### Computed formation energy, density and volume per atom of crystals of space group R-3m that contain oxygen

Using PBEsol in VASP 6.6.1, we calculated the formation energy, density and volume per atom of 15 crystals of space group R-3m that contain oxygen, which the table below summarizes. No calculation enters the mean atomic mass, which is fixed by the chemical formula.

| crystal | formation energy (eV/atom) | density (g/cm³) | volume per atom (Å³) | mean atomic mass (u) |
|---|---|---|---|---|
| Ba2HfNbO6 | -3.252 | 7.69 | 13.87 | 64.2 |
| ZrSiO4 | -2.568 | 5.42 | 9.36 | 30.6 |
| Sc4Cu3AgO8 | -2.403 | 4.89 | 12.86 | 37.9 |
| SrGe2PbO6 | -1.902 | 7.95 | 11.20 | 53.6 |
| NbAlO2 | -1.848 | 6.03 | 10.45 | 38.0 |
| Li2Cr3SeO8 | -1.803 | 4.37 | 10.23 | 26.9 |
| ScAlCO | -1.769 | 3.60 | 11.53 | 25.0 |
| MgZn4O5 | -1.670 | 6.28 | 9.67 | 36.6 |
| MgRe4O8 | -1.420 | 10.33 | 11.09 | 69.0 |
| Nb2NO | -1.419 | 8.20 | 10.93 | 54.0 |
| GaInCu2O4 | -1.248 | 6.34 | 12.30 | 47.0 |
| Zn2PdPtO4 | -0.827 | 9.07 | 11.35 | 62.0 |
| CoAuO2 | -0.813 | 11.10 | 10.77 | 72.0 |
| CdHgO2 | -0.734 | 8.71 | 16.45 | 86.2 |
| CoCu3Pd4O8 | -0.617 | 7.77 | 10.73 | 50.2 |

The highest density in the set belongs to CoAuO2, at 11.10 g/cm³, while ScAlCO has the lowest density, at 3.60 g/cm³. A higher mean atomic mass is, in most cases, accompanied by a higher density. Compared with SrGe2PbO6, Ba2HfNbO6 has a higher mean atomic mass (64.2 u against 53.6 u) but a lower density (7.69 g/cm³ against 7.95 g/cm³), contrary to the trend. The lower density of Ba2HfNbO6 follows from its larger volume per atom: 13.87 Å³ for Ba2HfNbO6 and 11.20 Å³ for SrGe2PbO6. This outweighs its heavier atoms. The comparison of CdHgO2 with MgRe4O8 gives another counterexample. Of the two, CdHgO2 has the higher mean atomic mass, 86.2 u against 69.0 u. Its density, however, is lower than that of MgRe4O8, 8.71 g/cm³ against 10.33 g/cm³. The volume per atom of CdHgO2, 16.45 Å³, exceeds that of MgRe4O8, 11.09 Å³. This accounts for the lower density of CdHgO2, even though its atoms are heavier.